Computed density of states near the Fermi level, change in volume per atom, substitution energy and distance to the site's neighbours in a set of tungsten-doped crystals

Calculations with HSE06 in the unnamed code gave the density of states near the Fermi level, change in volume per atom, substitution energy and distance to the site's neighbours of 7 tungsten-doped crystals, which are collected in the table.

| crystal | crystal structure | defect | DOS within 0.4 eV of the Fermi level (states/eV per atom) | change in volume (%) | substitution energy (eV) | mean distance to neighbours (Å) |
|---|---|---|---|---|---|---|
| ZrHfV4 | F-43m | W-doped, cell of 24 atoms | 1.39 | -1.4 | -0.6 | 2.96 |
| Au | fcc | W-doped, cell of 27 atoms | 0.37 | -0.3 | 3.2 | 2.87 |
| MoP | WC type | W-doped, cell of 36 atoms | 0.32 | 0.1 | 0.6 | 2.44 |
| CoSi2 | fluorite | W-doped, cell of 24 atoms | 0.27 | 2.1 | 1.2 | 2.30 |
| Ta2Nb4C3 | Cm | W-doped, cell of 27 atoms | 0.25 | -0.8 | 0.8 | 2.14 |
| MoB2 | R-3m | W-doped, cell of 24 atoms | 0.24 | 0.1 | 0.3 | 2.33 |
| ZrHfN2 | P-6m2 | W-doped, cell of 36 atoms | 0.21 | -1.1 | 3.7 | 2.21 |

The data show that a higher density of states near the Fermi level is usually found alongside a larger distance to the site's neighbours. W-doped MoB2 and W-doped CoSi2 do not follow the tendency. The distance to the site's neighbours is 2.33 Å for W-doped MoB2 and 2.30 Å for W-doped CoSi2, so larger for W-doped MoB2, while the density of states near the Fermi level of W-doped MoB2 (0.24 states/eV per atom) is lower than that of W-doped CoSi2 (0.27 states/eV per atom). Among these crystals the distance to the site's neighbours is largest for W-doped ZrHfV4 (2.96 Å) and smallest for W-doped Ta2Nb4C3 (2.14 Å).

The defects considered carry no charge, and the pure elements serve as the reference for added or removed atoms.